The following values of band gap, work function and mean nearest-neighbour distance were obtained from PBEsol calculations in VASP for 10 films with (001) faces that contain sulfur.

```
crystal,crystal structure,film,band gap (eV),work function (eV),mean nearest-neighbour distance (Å)
NiS(001),–,"14 Å, S at the surface",0.00,5.3,2.2007
V4GaS8(001),F-43m,9.5 Å,0.00,5.1,2.2547
NiS2(001),Pa-3,5.5 Å,0.00,5.1,2.1615
CoS2(001),Pa-3,8.1 Å,0.00,4.9,2.1713
RuSbS(001),P2_1/c,11.5 Å,0.00,4.7,2.3692
VS(001),Pnma,11.4 Å,0.00,4.5,2.2706
MgMnS2(001),–,"10 Å, Mn at the surface",0.00,4.2,2.4990
Mn3Cd2S5(001),–,"12 Å, Cd at the surface",0.00,3.1,2.4578
YS(001),–,"11 Å, Y at the surface",0.00,2.5,2.6887
LaS(001),rock salt,14.5 Å,0.00,2.3,2.8510
```

The mean nearest-neighbour distance broadly runs against the work function: where the work function is larger, the mean nearest-neighbour distance is mostly smaller. An exception is found in NiS(001) and NiS2(001): although the work function of NiS(001) is larger (5.3 eV against 5.1 eV), its mean nearest-neighbour distance is larger than that of NiS2(001) (2.2007 Å against 2.1615 Å).